Work function, mean nearest-neighbour distance, band gap and layer spacing of sheets that contain tungsten

This table covers 10 sheets that contain tungsten. The columns give work function, mean nearest-neighbour distance, band gap and layer spacing, calculated with PBE+D3(BJ) in the unnamed plane-wave code.

| crystal | form | work function (eV) | mean nearest-neighbour distance (Å) | band gap (eV) | layer spacing (Å) |
|---|---|---|---|---|---|
| TaWS4 | 4 layers | 5.86 | 2.42 | 0.000 | 6.00 |
| NbWS4 | 4 layers | 5.96 | 2.42 | 0.000 | 5.91 |
| NbW2Se2S4 | 2 layers | 5.61 | 2.44 | 0.000 | 6.07 |
| WTe2 | 3 layers | 4.34 | 2.75 | 0.000 | 6.85 |
| NbWMo2S8 | 2 layers | 5.85 | 2.41 | 0.000 | 5.91 |
| VWS4 | 2 layers | 5.87 | 2.36 | 0.000 | 5.91 |
| ReWSe4 | 2 layers | 4.08 | 2.52 | 0.000 | 6.44 |
| NbWTe4 | 4 layers | 4.91 | 2.73 | 0.000 | 6.71 |
| TaWSe4 | 2 layers | 5.33 | 2.55 | 0.000 | 6.33 |
| NbWSe4 | 2 layers | 5.40 | 2.55 | 0.000 | 6.26 |

5 crystals contain sulfur. Their mean layer spacing is 5.96 Å. For the others it is 6.52 Å. A larger mean nearest-neighbour distance mostly goes with a larger layer spacing. Compare NbWSe4 and ReWSe4. For NbWSe4, the mean nearest-neighbour distance is 2.55 Å, for ReWSe4 it is 2.52 Å. So the mean nearest-neighbour distance of NbWSe4 is larger. But the layer spacing of NbWSe4, 6.26 Å, is smaller than that of ReWSe4, 6.44 Å.